### A table of energy above the bulk and band gap for single layers

For 14 single layers, the energy above the bulk and band gap were computed with PBE+D3(BJ) in GPAW 26.7.0, and the results appear in the table.

```
crystal     energy above the bulk (J/m²)  band gap (eV)
SnPbI6                              0.22            0.8
GaAgBr4                             0.23            1.4
NiI2                                0.28            0.3
NbSn3S8                             0.35            0.0
GeSn2Se4S2                          0.36            0.4
TiSn3Se8                            0.40            0.0
ZrHfTe2S2                           0.44            0.0
ZrHfTeSe3                           0.45            0.0
TiVSnS6                             0.46            0.0
Ti3SnSe8                            0.48            0.0
HfPtTeSe3                           0.50            0.0
ZrTiTeSe3                           0.51            0.0
ReWS4                               0.57            0.0
Pt3Te2                              0.75            0.0
```

Broadly, the crystals with the higher energies above the bulk were those with the smaller band gaps. Not every pair followed this tendency. GaAgBr4 had the higher energy above the bulk (0.23 J/m² against 0.22 J/m² for SnPbI6), yet its band gap was larger: 1.4 eV against 0.8 eV. The highest energy above the bulk belonged to Pt3Te2 (0.75 J/m²), the lowest to SnPbI6 (0.22 J/m²). The mean energy above the bulk was 0.53 J/m² for the 5 crystals that contain tellurium and 0.37 J/m² for the remainder.